The table lists the substitution energy, gap between filled and empty levels and distance to the site's neighbours of 9 rhenium-doped crystals that contain oxygen. All values were calculated with PBEsol in the unnamed plane-wave code.

```
crystal,crystal structure,defect,substitution energy (eV),gap between filled and empty levels (eV),mean distance to neighbours (Å)
MgMn2O8,–,"Re-doped, sheet, cell of 33 atoms",-2.240,2.01,1.7288
NiO,R-3m,"Re-doped, cell of 28 atoms",2.467,0.00,2.0414
PbTiO3,P4mm,"Re-doped, cell of 40 atoms",4.058,0.12,2.4350
LaNbO4,I4_1/a,"Re-doped, cell of 48 atoms",5.659,0.53,1.8509
TaInO4,P2/c,"Re-doped, cell of 24 atoms",5.718,0.23,1.9659
ScTaO4,P2/c,"Re-doped, cell of 24 atoms",5.813,0.16,1.9683
SiO2,P4_2/mnm,"Re-doped, cell of 48 atoms",6.471,0.22,1.9433
MgO,rock salt,"Re-doped, cell of 54 atoms",7.741,0.00,2.1786
ZrO2,P4_2/nmc,"Re-doped, cell of 48 atoms",8.267,0.00,1.9927
```

The distance to the site's neighbours mostly goes down as the gap between filled and empty levels goes up. Re-doped PbTiO3 and Re-doped NiO are an exception. Re-doped PbTiO3 has a larger gap between filled and empty levels than Re-doped NiO (0.12 eV and 0.00 eV), but a larger distance to the site's neighbours (2.4350 Å and 2.0414 Å). The defects are neutral. Their energies are for atoms exchanged with the pure elements.